# Computed lattice parameter a and elastic constant C11 for crystals with the half-Heusler structure that contain silicon

The table that follows gathers 9 crystals with the half-Heusler structure that contain silicon together with their lattice parameter a and elastic constant C11. The values are not measured but calculated, with PET-OMat-S as implemented in UPET 0.3.1.

| crystal | a (Å) | C11 (GPa) |
|---|---|---|
| AlInSi | 6.493 | 31 |
| GaAuSi | 6.096 | 66 |
| HfVSi | 6.112 | 92 |
| WMoSi | 5.981 | 162 |
| TiPdSi | 5.874 | 209 |
| CoSiGe | 5.514 | 209 |
| TiNiSi | 5.577 | 257 |
| VFeSi | 5.462 | 269 |
| RuWSi | 5.827 | 300 |

By and large, lattice parameter a and elastic constant C11 run against each other in this table. I note an exception in RuWSi and CoSiGe. Although RuWSi has a larger lattice parameter a (5.827 Å) than CoSiGe (5.514 Å), its elastic constant C11 of 300 GPa is higher than the 209 GPa found for CoSiGe. No crystal in the table exceeds RuWSi in elastic constant C11 (300 GPa), and none falls below AlInSi (31 GPa).